## Crystals that contain oxygen: band gaps

For 13 crystals that contain oxygen I ran PBEsol+D3(BJ) calculations in GPAW. The table gives the resulting band gaps. Structural relaxation was done separately, with r2SCAN. The mean atomic mass column comes straight from the formula. Measured band gaps are usually larger than those from PBEsol+D3(BJ).

| crystal | structure | mean atomic mass (u) | band gap (eV) |
|---|---|---|---|
| SiGe2SnO8 | Pmmm | 35.0 | 1.594 |
| MgZnO2 | P3m1 | 30.4 | 1.716 |
| MgAl2O4 | spinel | 20.3 | 5.311 |
| CaZnSi2O6 | C2/c | 25.8 | 4.208 |
| Na3LiO2 | Pn-3m | 18.0 | 2.474 |
| In3Cu5O4 | C2 | 60.5 | 0.000 |
| Li2SiO3 | Cmc2_1 | 15.0 | 5.293 |
| ZnCu2O4 | I4_1/a | 36.6 | 0.636 |
| Sr2CdGeO5 | Pmm2 | 48.9 | 0.000 |
| KPH2SeO3 | Cm | 24.9 | 3.905 |
| ZnBeO2 | I-42d | 26.6 | 2.685 |
| Si2SnO6 | C222 | 30.1 | 3.338 |
| K2BaMgP2O8 | P-3m1 | 30.7 | 5.434 |

Averaged over the 3 crystals that contain magnesium, the band gap is 4.154 eV. For the others it is 2.413 eV. Where the band gap is larger, the mean atomic mass is mostly lower. Compare K2BaMgP2O8 and Na3LiO2. The band gap of K2BaMgP2O8 is larger (5.434 eV against 2.474 eV), but its mean atomic mass, 30.7 u, is higher than that of Na3LiO2, 18.0 u.